The numbers below are calculated, not measured. They give surface energy, minimum direct gap, electron affinity and ionisation energy for 16 films that contain cadmium, from PBEsol runs in VASP.

| crystal | crystal structure | film | surface energy (J/m²) | minimum direct gap (eV) | electron affinity (eV) | ionisation energy (eV) |
|---|---|---|---|---|---|---|
| Cd2As2O7(110) | C2/m | 10.9 Å | 0.48 | 2.189 | 5.4 | 7.30 |
| MgCdS2(11-20) | P3m1 | 8.2 Å | 0.48 | 2.494 | 3.9 | 6.37 |
| TiCdCu2S4(100) | I-42m | 13.6 Å | 0.77 | 0.755 | 5.7 | 6.25 |
| MgCdSe2(11-20) | R3m | 4.3 Å | 0.36 | 2.441 | 3.7 | 6.10 |
| CdO(110) | zinc blende | 10.7 Å | 0.81 | 0.432 | 5.4 | 5.81 |
| Cd4TeSeS2(010) | Cm | 6.4 Å | 0.31 | 1.755 | 4.0 | 5.73 |
| MgCd2Te2Se(010) | Cm | 4.5 Å | 0.27 | 2.274 | 3.4 | 5.72 |
| Zn4CdTe2Se3(11-20) | R3m | 4.2 Å | 0.23 | 2.322 | 3.3 | 5.64 |
| ZnCdHgSe3(11-20) | P3m1 | 6.3 Å | 0.30 | 1.262 | 4.3 | 5.55 |
| MgCd4Te3Se2(100) | I-4m2 | 9.0 Å | 0.31 | 1.393 | 4.0 | 5.37 |
| Cd5HgTe3Se3(010) | Cm | 20.0 Å | 0.27 | 0.521 | 4.7 | 5.25 |
| Cd4HgTe5(11-20) | R3m | 6.9 Å | 0.27 | 1.297 | 3.9 | 5.17 |
| CdHg4Te5(11-20) | R3m | 6.9 Å | 0.22 | 0.857 | 4.1 | 4.96 |
| CdPb4Te4S(11-20) | R3m | 8.8 Å | 0.28 | 1.127 | 3.8 | 4.80 |
| CdPb3Te4(11-20) | R-3m | 11.2 Å | 0.38 | 0.686 | 4.1 | 4.73 |
| Ca3CdO4(110) | P4/mmm | 4.8 Å | 0.68 | 2.168 | 2.2 | 4.13 |

The electron affinity ranges from 2.2 eV for Ca3CdO4(110) to 5.7 eV for TiCdCu2S4(100). There is a rough inverse trend. A larger electron affinity mostly comes with a smaller minimum direct gap. Compare Cd2As2O7(110) with CdPb4Te4S(11-20). Cd2As2O7(110) has a larger electron affinity (5.4 eV against 3.8 eV). Its minimum direct gap, though, is larger: 2.189 eV against 1.127 eV.